Calculated mean nearest-neighbour distance, density of states near the Fermi level, maximum atomic spin moment and layer spacing of sheets that contain iron

For 11 sheets that contain iron, the table gives the mean nearest-neighbour distance, density of states near the Fermi level, maximum atomic spin moment and layer spacing as calculated with rev-vdW-DF2 in VASP.

| crystal | form | mean nearest-neighbour distance (Å) | DOS within 0.2 eV of the Fermi level (states/eV per atom) | max. spin moment of an atom (μB) | layer spacing (Å) |
|---|---|---|---|---|---|
| FeC2S2N2 | 2 layers | 1.424 | 0.4 | 3.4 | 5.9978 |
| NbFeSe2O2 | 2 layers | 2.136 | 0.6 | 2.6 | 5.7021 |
| Fe2PCl | 3 layers | 2.317 | 0.7 | 2.2 | 5.6956 |
| Fe2PBr | 4 layers | 2.345 | 0.7 | 2.3 | 5.8157 |
| Fe2TeSe | 2 layers | 2.432 | 0.7 | 1.8 | 6.2014 |
| FeCl2 | parallel, Cl over Fe | 2.449 | 0.8 | 3.5 | 5.8995 |
| Fe2AsI | 4 layers | 2.480 | 0.6 | 2.4 | 6.1414 |
| FeTe | 4 layers | 2.561 | 0.7 | 2.0 | 6.5340 |
| MnFeTe2 | 4 layers | 2.573 | 0.5 | 2.2 | 6.4711 |
| FeBr2 | 5 layers | 2.602 | 0.9 | 3.5 | 6.2495 |
| FeI2 | parallel, I over a deeper I | 2.803 | 1.1 | 3.4 | 6.7160 |

The mean nearest-neighbour distance ranges from 1.424 Å for FeC2S2N2 to 2.803 Å for FeI2. On the whole, the layer spacing rises with the mean nearest-neighbour distance, though not in every case. A counterexample is Fe2PCl, whose mean nearest-neighbour distance of 2.317 Å is larger than the 1.424 Å of FeC2S2N2, while its layer spacing, 5.6956 Å, is smaller than the 5.9978 Å found for FeC2S2N2.